For 8 crystals of space group P4mm, the density, band gap and volume per atom given here were calculated with PBEsol, using ABINIT. The mean atomic mass is not a result of the calculations but follows directly from the formula.

| crystal | density (g/cm³) | band gap (eV) | volume per atom (Å³) | mean atomic mass (u) |
|---|---|---|---|---|
| Ba2IClF2 | 4.967 | 4.4 | 26.47 | 79.17 |
| Ba2IBrF2 | 5.366 | 4.2 | 26.79 | 86.58 |
| Ba2ZrTiO6 | 6.173 | 2.4 | 13.71 | 50.97 |
| HfPbO3 | 10.275 | 2.2 | 14.02 | 86.74 |
| RbNbO3 | 4.675 | 1.6 | 16.08 | 45.27 |
| SnPbO3 | 9.001 | 1.1 | 13.80 | 74.78 |
| Sr2TiPbO6 | 6.189 | 0.8 | 14.12 | 52.63 |
| Al3PtRhIr | 11.557 | 0.0 | 13.68 | 95.19 |

Of all entries, Al3PtRhIr has the smallest volume per atom at 13.68 Å³, and Ba2IBrF2 the largest at 26.79 Å³. Taken as a whole, the table shows a tendency for the density to be lower in crystals whose volume per atom is larger. Not every pair follows the pattern. For Ba2IBrF2 and RbNbO3, the volumes per atom are 26.79 Å³ and 16.08 Å³, so Ba2IBrF2 has the larger volume per atom, yet the densities are 5.366 g/cm³ and 4.675 g/cm³, and the density of Ba2IBrF2 is the higher one. The atoms of Ba2IBrF2 are heavier on average than those of RbNbO3 (86.58 u against 45.27 u). Because density is mean atomic mass over volume per atom, this explains why Ba2IBrF2 is denser despite its larger volume per atom. Among the 3 crystals that contain barium, the volume per atom averages 22.32 Å³, while the others average 14.34 Å³.